**Mean nearest-neighbour distance and density: calculated values for crystals that contain gold**

The table lists the mean nearest-neighbour distance and density of 8 crystals that contain gold, calculated with HSE03 in the unnamed plane-wave code. The mean atomic mass follows from the formula of each crystal and therefore does not depend on the calculations.

| crystal | structure | mean nearest-neighbour distance (Å) | mean atomic mass (u) | density (g/cm³) |
|---|---|---|---|---|
| In2Au2SnSb | R3m | 2.870 | 144.01 | 9.6 |
| In2Au2PdSb | R3m | 2.735 | 141.96 | 10.4 |
| In2CuAu2Sb | R3m | 2.727 | 134.81 | 9.9 |
| AuSn4 | Ccce | 2.883 | 134.36 | 8.8 |
| CuAuSn | R-3m | 2.616 | 126.41 | 10.8 |
| AuGe4 | Ccce | 2.637 | 97.50 | 8.5 |
| AuPd5C2 | C2 | 2.053 | 94.14 | 11.6 |
| AuSi4 | Ccce | 2.456 | 61.86 | 6.4 |

AuSn4 has the largest mean nearest-neighbour distance in the table (2.883 Å). The smallest mean nearest-neighbour distance is found for AuPd5C2 (2.053 Å). There is a general tendency for the mean nearest-neighbour distance to be larger where the mean atomic mass is higher. Compare In2Au2PdSb (mean atomic mass 141.96 u, mean nearest-neighbour distance 2.735 Å) with AuSn4 (mean atomic mass 134.36 u, mean nearest-neighbour distance 2.883 Å). The mean atomic mass is higher for In2Au2PdSb, but the mean nearest-neighbour distance is smaller, contrary to the tendency. In the series AuSi4 2.456 Å, AuGe4 2.637 Å, AuSn4 2.883 Å, one element is replaced at each step by the next element down its group, and the mean nearest-neighbour distance increases every time.